The minimum direct gaps of crystals that contain nitrogen, as calculated

For 14 crystals that contain nitrogen, I calculated the minimum direct gaps with PBE in FLEUR, and the results are in the table below. Keep in mind that the mean atomic mass comes from the formula, not from the calculations.

| crystal | structure | mean atomic mass (u) | minimum direct gap (eV) |
|---|---|---|---|
| B2PN | R3m | 16.7 | 1.4 |
| Al2GaN3 | Cmc2_1 | 27.6 | 3.2 |
| YAl3N4 | Cmmm | 28.2 | 1.8 |
| Al2GaInN4 | P-42m | 36.8 | 1.8 |
| Sc4AlIn2N7 | Imm2 | 38.2 | 1.1 |
| ScInN2 | Cm | 46.9 | 1.5 |
| ScInN2 | C2/m | 46.9 | 1.9 |
| YN | rock salt | 51.5 | 0.6 |
| GaInN2 | P3m1 | 53.1 | 0.2 |
| GaInN2 | P-4m2 | 53.1 | 0.2 |
| AlIn3N4 | Cmmm | 53.4 | 0.3 |
| Sn3N4 | I-43d | 58.9 | 0.2 |
| YIn2N3 | P-3m1 | 60.1 | 0.8 |
| Sr3SbN | Pm-3m | 79.7 | 0.3 |

Broadly speaking, a crystal with a larger minimum direct gap has a lower mean atomic mass, but the pattern is not strict. ScInN2 (C2/m) and B2PN go the other way. The minimum direct gap is 1.9 eV for ScInN2 (C2/m) and 1.4 eV for B2PN, so larger for ScInN2 (C2/m), but the mean atomic mass of ScInN2 (C2/m) is higher, 46.9 u against 16.7 u. On average, the minimum direct gap is 1.6 eV for the 5 crystals that contain aluminium and 0.8 eV for the others.